# Table of effective electron mass, effective hole mass and minimum direct gap for crystals of four elements

This table gives calculated effective electron mass, effective hole mass and minimum direct gap for 10 crystals of four elements. The method is PBE, and the calculations were done in CP2K. No calculation lies behind the mean atomic mass. It follows directly from the formula.

```
crystal      structure  electron mass (mₑ)  hole mass (mₑ)  minimum direct gap (eV)  mean atomic mass (u)
AlGa2BN4            Pm               0.297            0.58                    2.750                    29
TiSi2SnO8        I-4m2               0.486            2.04                    2.477                    29
SrZrAl2O6       P4/mmm               0.606            0.79                    2.316                    33
Li2TaOF5          P3_1               7.675            3.37                    4.840                    34
Al2Ga2AsP3          Cm               0.134            0.29                    1.229                    45
Zr4SN4O             Cm               0.636            0.79                    2.006                    47
ScAlInAs3         Imm2               0.143            0.64                    1.032                    69
Mg2PbSe2S        P-3m1               0.295            0.38                    1.417                    74
Zn6Te4SeS           P3               0.095            0.22                    0.661                    84
Cs2Ge2I3Br3       Pmmm               0.107            0.07                    0.564                   103
```

The effective hole mass mostly follows the effective electron mass. A larger effective electron mass usually comes with a larger effective hole mass. Compare Zr4SN4O with TiSi2SnO8. With 0.636 mₑ against 0.486 mₑ, Zr4SN4O has the larger effective electron mass. Its effective hole mass, however, is smaller, at 0.79 mₑ against 2.04 mₑ. Li2TaOF5 has the largest effective electron mass in the table, 7.675 mₑ. The smallest effective electron mass belongs to Zn6Te4SeS, at 0.095 mₑ. Splitting the table helps here. The 4 crystals that contain oxygen have a mean effective electron mass of 2.351 mₑ, the others one of 0.178 mₑ.